Using VASP with r2SCAN, we computed the density, density of states near the Fermi level and mean nearest-neighbour distance of 12 crystals of space group P-6m2 that contain titanium. The table summarizes the results. No calculation is needed for the mean atomic mass, which the formula fixes. Not all of these crystals are necessarily possible to make, since some exist only on paper, and calculations of this kind cannot decide this.

| crystal | density (g/cm³) | DOS within 0.2 eV of the Fermi level (states/eV per atom) | mean atomic mass (u) | mean nearest-neighbour distance (Å) |
|---|---|---|---|---|
| Ti4AlGeC2 | 4.8 | 0.4 | 39.4 | 2.2877 |
| Ti4AlSnC2 | 5.2 | 0.3 | 45.1 | 2.3214 |
| TiCu7 | 8.4 | 0.5 | 61.6 | 2.5509 |
| ZrTi5 | 5.0 | 0.9 | 55.1 | 2.8680 |
| HfTiN2 | 10.0 | 0.3 | 63.6 | 2.1841 |
| Ti9Nb | 5.0 | 1.1 | 52.4 | 2.8669 |
| Ti4AlPbC2 | 6.3 | 0.3 | 56.2 | 2.3334 |
| Ti2Nb3N5 | 7.0 | 0.5 | 44.4 | 2.1991 |
| Ti4ZnSiC2 | 4.8 | 0.4 | 38.6 | 2.2728 |
| Ti4AlSiC2 | 4.2 | 0.4 | 33.8 | 2.2772 |
| TiMoGe2 | 7.5 | 0.6 | 72.3 | 2.6311 |
| Ti4AlCoN2 | 5.1 | 0.7 | 38.2 | 2.2304 |

Looking across the table, mean atomic mass and density mostly move together, a higher mean atomic mass usually meaning a higher density. ZrTi5 runs against this trend: its mean atomic mass is higher than that of Ti2Nb3N5 (55.1 u against 44.4 u), yet its density, at 5.0 g/cm³, is lower than the 7.0 g/cm³ of Ti2Nb3N5. ZrTi5 is the less dense of the two even though its atoms are heavier. The reason is that they take up more room, 18.3 Å³ per atom against 10.6 Å³ for Ti2Nb3N5. Here too the tendency fails, for Ti4AlGeC2 and Ti4AlCoN2. Ti4AlGeC2 has the higher mean atomic mass (39.4 u against 38.2 u), and still its density is lower (4.8 g/cm³ against 5.1 g/cm³ for Ti4AlCoN2). Although the atoms of Ti4AlGeC2 are heavier than those of Ti4AlCoN2, Ti4AlGeC2 is less dense, because each atom occupies more volume: 13.6 Å³ against 12.3 Å³.